The band gaps of crystals of space group P6_3/mmc that contain oxygen

The values in the table below are the band gaps of 7 crystals of space group P6_3/mmc that contain oxygen, calculated with PBE using FLEUR. I should add that the structures used here had already been relaxed with r2SCAN. The mean atomic mass is listed only for reference, since it follows from the formula rather than from the calculations.

| crystal | mean atomic mass (u) | band gap (eV) |
|---|---|---|
| InHgO2 | 86.9 | 0.0 |
| AlBiO3 | 56.8 | 1.4 |
| YAlO3 | 32.8 | 3.7 |
| LuAlO3 | 50.0 | 3.5 |
| LiNbO2 | 33.0 | 1.7 |
| LuYO3 | 62.4 | 3.1 |
| InCuO2 | 52.6 | 0.4 |

The mean atomic mass and the band gap broadly run against each other here, so that a higher mean atomic mass usually comes with a smaller band gap. An example that does not follow the pattern is LuYO3, whose mean atomic mass of 62.4 u exceeds the 52.6 u of InCuO2, while the band gap of LuYO3 (3.1 eV) is larger than that of InCuO2 (0.4 eV). Of all the crystals in the table, YAlO3 has the largest band gap, at 3.7 eV, while InHgO2 has the smallest, at 0.0 eV. YAlO3 and LiNbO2 have nearly the same mean atomic mass, 32.8 u and 33.0 u, yet their band gaps differ clearly, at 3.7 eV and 1.7 eV. Averaged over the 3 crystals that contain aluminium, the band gap is 2.9 eV, compared with 1.3 eV for the rest.